The surface energy, electron affinity, minimum direct gap and ionisation energy of films with (001) faces that contain oxygen compared

Here we look at 14 films with (001) faces that contain oxygen. Their surface energy, electron affinity, minimum direct gap and ionisation energy, given in the table, come from calculations with PBE carried out in the unnamed plane-wave code.

| crystal | crystal structure | film | surface energy (J/m²) | electron affinity (eV) | minimum direct gap (eV) | ionisation energy (eV) |
|---|---|---|---|---|---|---|
| ZnSnO3(001) | C2/m | 22.9 Å | 0.8 | 6.1 | 1.62 | 7.697 |
| GeSnO4(001) | P2_1/c | 7.7 Å | 1.2 | 6.0 | 1.23 | 7.213 |
| SiO2(001) | rutile | 4.0 Å | 2.8 | 5.1 | 2.21 | 7.007 |
| AgReO4(001) | I4_1/a | 14.5 Å | 0.2 | 5.0 | 2.50 | 7.442 |
| MgGeO3(001) | C2/m | 5.7 Å | 0.9 | 4.9 | 1.69 | 6.575 |
| TiO2(001) | I4_1/amd | 9.7 Å | 1.0 | 4.8 | 1.82 | 6.235 |
| MoPbO4(001) | I4_1/a | 12.3 Å | 0.2 | 4.4 | 2.87 | 7.225 |
| TaInO4(001) | P2/c | 7.8 Å | 1.3 | 4.1 | 2.47 | 6.560 |
| WPbO4(001) | I4_1/a | 6.1 Å | 0.2 | 3.7 | 3.72 | 7.350 |
| CO2(001) | P4_12_12 | 16.9 Å | -0.7 | 3.5 | 5.77 | 9.162 |
| Al2O3(001) | C2/m | 5.5 Å | 0.9 | 3.5 | 3.00 | 6.537 |
| MgSiO3(001) | C2/m | 11.1 Å | 1.4 | 3.5 | 2.59 | 6.072 |
| SrMgO2(001) | Pnma | 11.4 Å | 1.0 | 2.8 | 2.85 | 5.514 |
| YTaO4(001) | P2_1 | 16.1 Å | 1.7 | 1.1 | 2.61 | 3.563 |

Of all the crystals in the table, CO2(001) has the highest ionisation energy, 9.162 eV, and YTaO4(001) the lowest, 3.563 eV. Broadly speaking, the crystals with a higher ionisation energy are those with a lower surface energy, though the link is a tendency rather than a rule. SiO2(001) and SrMgO2(001) go against this tendency. SiO2(001) has the higher ionisation energy (7.007 eV against 5.514 eV), yet its surface energy is higher: 2.8 J/m² against 1.0 J/m².